For 7 crystals that contain aluminium we calculated the band gap, volume per atom and electronic permittivity with PBE+D3, using Quantum ESPRESSO 7.5, and the results are collected in the table below.

| crystal | structure | band gap (eV) | volume per atom (Å³) | electronic relative permittivity |
|---|---|---|---|---|
| Al2O3 | R-3c | 5.956 | 8.7 | 3.27 |
| AlN | P6_3/mmc | 3.357 | 9.8 | 4.65 |
| AlN | zinc blende | 3.306 | 10.5 | 4.61 |
| AlP | zinc blende | 1.595 | 20.5 | 8.13 |
| AlP | wurtzite | 1.949 | 20.5 | 8.16 |
| AlAs | zinc blende | 1.470 | 23.0 | 9.47 |
| AlSb | zinc blende | 1.255 | 29.6 | 11.85 |

There is a general tendency for the electronic permittivity to be higher where the volume per atom is larger. A counterexample is AlN (zinc blende), whose volume per atom (10.5 Å³) is larger than that of AlN (P6_3/mmc) (9.8 Å³) but whose electronic permittivity (4.61) is lower than the value for AlN (P6_3/mmc) (4.65).